For 8 crystals of space group R3c we now have Debye temperature, Poisson's ratio and band gap, calculated at the PBE level in VASP. They are all in the table.

```
crystal	elastic Debye temperature (K)	Poisson's ratio	band gap (eV)
ScAlO3	762.58	0.268	4.7
NaNbO3	453.26	0.314	2.8
YGaO3	479.54	0.291	3.4
LiNbO3	530.33	0.270	3.5
ScInO3	505.19	0.315	2.7
NiBiO3	364.42	0.305	0.0
HfZnO3	447.96	0.297	3.4
CrFeO3	642.24	0.304	0.5
```

In most cases the crystal with the larger band gap has the lower Poisson's ratio. NaNbO3 and CrFeO3 don't fit this. The band gap of NaNbO3 is larger (2.8 eV vs. 0.5 eV), but its Poisson's ratio of 0.314 is higher than the 0.304 of CrFeO3. Of all crystals in the table, ScAlO3 has the largest band gap (4.7 eV) and NiBiO3 the smallest band gap (0.0 eV).